Mean nearest-neighbour distance, electron affinity, surface energy and band gap of films that contain lead

For 12 films that contain lead, we calculated the mean nearest-neighbour distance, electron affinity, surface energy and band gap with PBE, using Quantum ESPRESSO, and collect the results here.

| crystal | crystal structure | film | mean nearest-neighbour distance (Å) | electron affinity (eV) | surface energy (J/m²) | band gap (eV) |
|---|---|---|---|---|---|---|
| SiPb(11-20) | wurtzite | 4.4 Å | 2.6716 | 4.3 | 0.5 | 0.458 |
| SiPbC2(11-20) | R3m | 3.4 Å | 1.8843 | 4.2 | 1.0 | 0.635 |
| GePb3C2(11-20) | P3m1 | 4.0 Å | 2.3173 | 4.1 | 0.5 | 0.496 |
| Pb3Te2S(10-10) | P-3m1 | 7.8 Å | 2.9491 | 4.1 | 0.3 | 0.553 |
| Pb5TeS4(100) | C2/m | 12.4 Å | 2.8223 | 3.8 | 0.3 | 0.811 |
| Pb2TeSe(11-20) | R-3m | 9.0 Å | 2.9401 | 3.7 | 0.2 | 1.048 |
| Pb6SeS5(10-10) | P-3m1 | 3.7 Å | 2.6605 | 3.6 | 0.4 | 0.955 |
| Ca2PbF6(10-10) | P-3m1 | 3.5 Å | 2.2519 | 3.5 | 0.4 | 4.061 |
| SnPb4SeS4(100) | I4mm | 8.5 Å | 2.7554 | 3.4 | 0.2 | 1.228 |
| SnPbO2(110) | Imma | 5.9 Å | 2.1847 | 3.2 | 0.4 | 1.224 |
| PbF2(111) | fluorite | 10.4 Å | 2.5244 | 2.5 | 0.2 | 4.261 |
| SrPbF4(11-20) | R-3m | 6.3 Å | 2.4709 | 1.5 | 0.4 | 4.430 |

As the electron affinity rises, the band gap mostly drops, though not in every case. Ca2PbF6(10-10) runs against this trend: its electron affinity is larger than that of SnPbO2(110) (3.5 eV against 3.2 eV), yet its band gap, at 4.061 eV, is larger than the 1.224 eV of SnPbO2(110).

The largest band gap in the table belongs to SrPbF4(11-20) (4.430 eV), the smallest to SiPb(11-20) (0.458 eV). For the 3 crystals that contain fluorine, the mean band gap is 4.251 eV, compared with 0.823 eV for all other entries.